VASP was used to compute the volume per atom and density of 14 crystals that contain gallium with PBEsol. The table collects the results. One column needs no calculation. The mean atomic mass comes straight from the formula.

| crystal | structure | volume per atom (Å³) | mean atomic mass (u) | density (g/cm³) |
|---|---|---|---|---|
| GaIn3Sb2As2 | P3m1 | 30.00 | 101 | 5.6 |
| Al3GaSb4 | P-43m | 29.15 | 80 | 4.5 |
| GaInSbAs | I-4m2 | 28.42 | 95 | 5.6 |
| Al4Ga2Sb5As | Cm | 28.02 | 78 | 4.6 |
| GaIn3Bi3Sb | Pmm2 | 27.83 | 145 | 8.7 |
| AlGaIn6P8 | Pm | 24.06 | 65 | 4.5 |
| K2GaCuCl6 | Fm-3m | 22.70 | 42 | 3.1 |
| Ga5As4P | Cm | 22.13 | 68 | 5.1 |
| AlGa7Sb2P6 | Pm | 22.06 | 59 | 4.4 |
| Ga3As2P | Pmm2 | 21.77 | 65 | 5.0 |
| Ga4InAsP4 | R3m | 21.62 | 59 | 4.6 |
| ZnGa2Ni | P-3m1 | 15.46 | 66 | 7.1 |
| GaAl3N4 | C2/m | 10.11 | 26 | 4.2 |
| Ga3FeO6 | R3 | 9.84 | 36 | 6.1 |

At the top for volume per atom stands GaIn3Sb2As2, with 30.00 Å³. At the bottom stands Ga3FeO6, with 9.84 Å³. In most cases, the crystal with the higher mean atomic mass also has the larger volume per atom.

The tendency does not hold for ZnGa2Ni and K2GaCuCl6. With 66 u against 42 u, ZnGa2Ni has the higher mean atomic mass, but with 15.46 Å³ against 22.70 Å³, its volume per atom is smaller. Likewise, compare GaIn3Bi3Sb with Al3GaSb4. The mean atomic mass is 145 u for GaIn3Bi3Sb and 80 u for Al3GaSb4. The volume per atom is 27.83 Å³ for GaIn3Bi3Sb and 29.15 Å³ for Al3GaSb4. Here the crystal with the higher mean atomic mass has the volume per atom that is smaller. By mean atomic mass, AlGaIn6P8 and ZnGa2Ni are almost twins, at 65 u and 66 u. By volume per atom they are not. It is 24.06 Å³ for AlGaIn6P8 and 15.46 Å³ for ZnGa2Ni.